Calculated orbital moment of the most magnetic element, lattice parameter b and lattice parameter c for crystals of space group Cmmm

We ran PBEsol calculations in VASP 6.6.1 for 11 crystals of space group Cmmm. The table shows the resulting orbital moment of the most magnetic element, lattice parameter b and lattice parameter c.

```
crystal   orbital moment of the most magnetic element (μB)  b (Å)  c (Å)
MnPt5                                               0.0394  11.67   3.90
CrPt5                                               0.1709  11.65   3.89
MnPd5                                               0.0099  11.60   3.87
MnPd7                                               0.0136  10.94   3.86
CrCu5                                              -0.0150  10.76   3.60
MnNi5                                               0.0122  10.48   3.50
CrNi5                                               0.0078  10.39   3.48
MnNi7                                               0.0114   9.87   3.49
Al3FeNi4                                            0.0581   8.01   4.00
Al3Fe4Ni                                            0.0251   7.98   3.98
Al3Fe5                                              0.0255   7.97   3.98
```

Of all entries, CrPt5 has the highest orbital moment of the most magnetic element, 0.1709 μB. CrCu5 has the lowest one, -0.0150 μB. On the whole, the lattice parameter c is larger in crystals whose orbital moment of the most magnetic element is higher.

CrPt5 and Al3Fe4Ni go against this tendency. CrPt5 has the higher orbital moment of the most magnetic element (0.1709 μB against 0.0251 μB), but its lattice parameter c is smaller (3.89 Å against 3.98 Å). The orbital moment of the most magnetic element goes up and down along MnNi5 0.0122 μB, MnPd5 0.0099 μB, MnPt5 0.0394 μB.